Calculated mean nearest-neighbour distance and formation energy for crystals that contain antimony

This log entry collects the mean nearest-neighbour distance and formation energy of 14 crystals that contain antimony, calculated at the SevenNet-0 level in SevenNet. The mean atomic mass is not a calculated result but follows directly from the formula.

| crystal | mean nearest-neighbour distance (Å) | mean atomic mass (u) | formation energy (eV/atom) |
|---|---|---|---|
| GeSb2Te4 (I-4m2) | 3.03 | 118.08 | -0.05 |
| GeSb2Te2Se2 (I-4m2) | 2.90 | 104.18 | -0.11 |
| AlSb (NiAs type) | 2.88 | 74.37 | 0.01 |
| Mg4AlSb (R-3m) | 2.85 | 40.99 | -0.09 |
| MnCuSb (I-4m2) | 2.64 | 80.08 | 0.07 |
| In7Sb2P5 (R3m) | 2.61 | 85.87 | -0.15 |
| GaAgSbCl (R3m) | 2.54 | 83.70 | -0.34 |
| AlGa3Sb2As2 (Cm) | 2.53 | 78.69 | -0.26 |
| Al3GaSbAs3 (Ima2) | 2.50 | 62.15 | -0.38 |
| Ga3SbAsP (Cm) | 2.45 | 72.80 | -0.28 |
| Al2In2Sb2PN (P3m1) | 2.33 | 71.51 | -0.09 |
| Sr2TaSbO6 (P4/mmm) | 2.22 | 57.39 | -2.45 |
| TaBi2SbO8 (Cm) | 2.04 | 70.72 | -1.84 |
| Ta3SbO8F4 (Fmmm) | 1.95 | 54.29 | -2.55 |

Of all entries, GeSb2Te4 comes out with the largest mean nearest-neighbour distance (3.03 Å) and Ta3SbO8F4 with the smallest mean nearest-neighbour distance (1.95 Å). Sorting by formation energy roughly sorts by mean nearest-neighbour distance as well, with a higher formation energy usually meaning a larger mean nearest-neighbour distance. Not every pair follows the tendency. The formation energy of Al2In2Sb2PN is higher than that of GaAgSbCl (-0.09 eV/atom versus -0.34 eV/atom), while its mean nearest-neighbour distance of 2.33 Å is smaller than the 2.54 Å of GaAgSbCl. One more exception: MnCuSb has a higher formation energy than GeSb2Te2Se2 (0.07 eV/atom against -0.11 eV/atom), and yet its mean nearest-neighbour distance of 2.64 Å is smaller than GeSb2Te2Se2's 2.90 Å.